## Crystals of space group Cmmm that contain oxygen and their calculated maximum atomic spin moments

Calculations with r2SCAN in VASP have given us the maximum atomic spin moments of 10 crystals of space group Cmmm that contain oxygen, which are set out in the table below. We took the crystal structures as relaxed earlier with PBE+U. We list the mean atomic mass only for reference, since it follows from the chemical formula and not from the calculations.

| crystal | mean atomic mass (u) | max. spin moment of an atom (μB) |
|---|---|---|
| Rb2VW5O18 | 55 | 0.7 |
| LiLa4NiO8 | 54 | 0.8 |
| Sr2Y2Ni4O11 | 40 | 1.0 |
| Y4NiAgO8 | 46 | 1.3 |
| Ca4NiMoO8 | 32 | 1.7 |
| Ba4CoRuO8 | 60 | 2.0 |
| Sr3Ti2CrO9 | 37 | 2.1 |
| Sr4HfMn3O12 | 44 | 2.9 |
| Ba4TiMn3O12 | 48 | 3.0 |
| Sr4FeMoO8 | 45 | 4.0 |

As far as this table shows, the mean atomic mass and the maximum atomic spin moment vary independently of each other.